We start from a table of 11 crystals that contain bismuth. For each one it gives the density, band gap and volume per atom, as calculated with PBE+D3 in Quantum ESPRESSO.

```
crystal    structure  density (g/cm³)  band gap (eV)  volume per atom (Å³)
LaAl2BiO6      I-42m             7.55           2.58                  10.9
BiPO4           Cmcm             6.19           3.81                  13.6
BiClO         P4/nmm             7.55           2.62                  19.1
BiBrO         P4/nmm             7.88           2.19                  21.4
Ca3BiN         Pm-3m             4.97           0.35                  22.9
AgBi2         P6/mmm            10.42           0.00                  27.9
BiPSe4          Cmcm             5.20           0.17                  29.6
MgBi2         P6/mmm             8.18           0.00                  29.9
InBi       rock salt             8.71           0.00                  30.9
Bi2Te3          R-3m             7.71           0.23                  34.5
BiI2          I4/mmm             7.26           0.00                  35.3
```

On the whole, the volume per atom decreases as the band gap increases. A case that runs against it is Bi2Te3, whose band gap of 0.23 eV exceeds the 0.00 eV of AgBi2, while its volume per atom of 34.5 Å³ is larger than the value for AgBi2, 27.9 Å³.